**Change in volume per atom and distance to the site's neighbours across point defects in crystals that contain magnesium**

The table below gives change in volume per atom and distance to the site's neighbours for 13 point defects in crystals that contain magnesium, all calculated with PBE using VASP.

| crystal | crystal structure | defect | change in volume (%) | mean distance to neighbours (Å) |
|---|---|---|---|---|
| Mg6ZnO7 | R-3m | 4.76% Cl | 7.1 | 2.59 |
| Mg3ZnO4 | Pm-3m | In-doped, cell of 32 atoms | 4.3 | 2.23 |
| MgZn3Te4 | P-43m | 16.7% Ga | 2.6 | 2.80 |
| Mg3ZnS4 | Pm-3m | 8.33% In | 1.8 | 2.64 |
| MgPd3 | I4/mmm | 4.17% Cd | 1.1 | 2.85 |
| MgZn2O3 | P3m1 | 5.56% N | 0.6 | 2.02 |
| MgZn2CdS4 | R3m | 6.25% P | 0.2 | 2.41 |
| MgZn5O6 | Cm | 8.33% N | -0.1 | 1.96 |
| MgZn2CdO4 | P3m1 | N-doped, cell of 32 atoms | -0.1 | 1.99 |
| Mg2Hg2Te3Se | Pmm2 | 16.7% Sb | -0.2 | 2.79 |
| Mg2ZnO3 | P-6m2 | Cu-doped, cell of 36 atoms | -0.2 | 2.07 |
| Mg14ZnGa | Amm2 | Cu-doped, cell of 32 atoms | -2.2 | 3.03 |
| MgB2 | P6/mmm | Fe-doped, cell of 24 atoms | -4.1 | 2.40 |

- I see no clear relation between change in volume per atom and distance to the site's neighbours in this table.
- The largest distance to the site's neighbours in the table belongs to Cu-doped Mg14ZnGa (3.03 Å), the smallest to MgZn5O6 with 8.33% N (1.96 Å).
- Of the entries, 6 contain oxygen. Their mean distance to the site's neighbours is 2.14 Å, while the other crystals come to 2.70 Å.